The table below lists 14 lithium interstitials in crystals that contain silicon with their maximum shift of a host atom and defect formation energy, all calculated with PBEsol in VASP 6.6.1.

| crystal | crystal structure | defect | max. shift of a host atom (Å) | defect formation energy (eV) |
|---|---|---|---|---|
| Mg2Si | antifluorite | Li interstitial, cell of 25 atoms | 0.08 | -0.10 |
| WSiC2 | P3m1 | Li interstitial, cell of 33 atoms | 0.16 | 0.77 |
| ZrHfSi2O8 | I-4m2 | Li interstitial, cell of 37 atoms | 0.12 | 1.41 |
| Si3GeO8 | C2 | Li interstitial, cell of 25 atoms | 0.23 | -0.06 |
| MgSiAs2 | I-42d | Li interstitial, cell of 33 atoms | 0.23 | 0.25 |
| Mg2SiO4 | Imma | Li interstitial, cell of 29 atoms | 0.14 | 2.57 |
| Si | C2/m | Li interstitial, cell of 33 atoms | 0.08 | -0.29 |
| Si3N4 | P6_3/m | Li interstitial, cell of 43 atoms | 0.07 | 2.03 |
| Si4GeSn2C5 | Pm | Li interstitial, cell of 25 atoms | 0.25 | -0.24 |
| SiGeN2O | P2_1 | Li interstitial, cell of 31 atoms | 0.29 | 0.40 |
| Si7SnC8 | Pm | Li interstitial, cell of 33 atoms | 0.08 | 2.06 |
| Si2Ge3SnN8 | Imm2 | Li interstitial, cell of 29 atoms | 0.26 | 2.75 |
| Si14GeSn | P-42m | Li interstitial, cell of 33 atoms | 0.07 | -0.04 |
| SiGe2SnO8 | Cmmm | Li interstitial, cell of 25 atoms | 0.17 | 0.20 |

In this table there is no clear relation between the maximum shift of a host atom and the defect formation energy. If we take only the 6 crystals that contain germanium, the mean maximum shift of a host atom is 0.21 Å. For the rest it is 0.12 Å.